Calculated formation energy and mean nearest-neighbour distance of 16 crystals of three elements are given below. Method: PBEsol. Program: GPAW 26.7.0. Unlike the other values, the mean atomic mass is not computed. It is derived from the formula.

| crystal | structure | mean atomic mass (u) | formation energy (eV/atom) | mean nearest-neighbour distance (Å) |
|---|---|---|---|---|
| CsPbCl3 | Pnma | 89.29 | −1.5651 | 2.938 |
| Sc2AlSb3 | P-6m2 | 80.36 | −0.5477 | 2.884 |
| AgAu2Sn | Cmcm | 155.13 | −0.0965 | 2.866 |
| CdHg2Te3 | Imm2 | 149.40 | −0.2386 | 2.808 |
| Na2PdAs2 | Cmcm | 60.45 | −0.4103 | 2.702 |
| LiIn5Se8 | F-43m | 86.63 | −0.5938 | 2.613 |
| CdCuSi | Fmmm | 68.01 | 0.1632 | 2.595 |
| Co6NiPt | P4/mmm | 75.92 | −0.0104 | 2.466 |
| Al3Cu3Ir2 | P-6m2 | 82.00 | −0.3018 | 2.444 |
| Mg3Cu3P4 | P-43m | 38.74 | −0.2067 | 2.401 |
| NiRhAs | P4/nmm | 78.84 | −0.4179 | 2.361 |
| SiSn3C2 | Cm | 68.04 | 0.5626 | 2.054 |
| Ti3Al3C5 | P6_3/mmc | 25.87 | −0.4916 | 2.048 |
| GeSn3O8 | I-42m | 46.40 | −1.6310 | 1.941 |
| LaGeB12 | P4/mmm | 24.38 | −0.0959 | 1.850 |
| ZrSi3O8 | C222 | 25.29 | −2.7270 | 1.813 |

The table shows a tendency toward a larger mean nearest-neighbour distance in crystals with a higher mean atomic mass. Against the tendency: mean atomic mass 82.00 u for Al3Cu3Ir2 and 60.45 u for Na2PdAs2, mean nearest-neighbour distance 2.444 Å and 2.702 Å. The mean nearest-neighbour distance of Al3Cu3Ir2 is thus smaller despite its higher mean atomic mass. The same departure occurs for NiRhAs relative to CdCuSi: with mean atomic mass at 78.84 u against 68.01 u, the mean nearest-neighbour distance of NiRhAs is smaller, at 2.361 Å against 2.595 Å.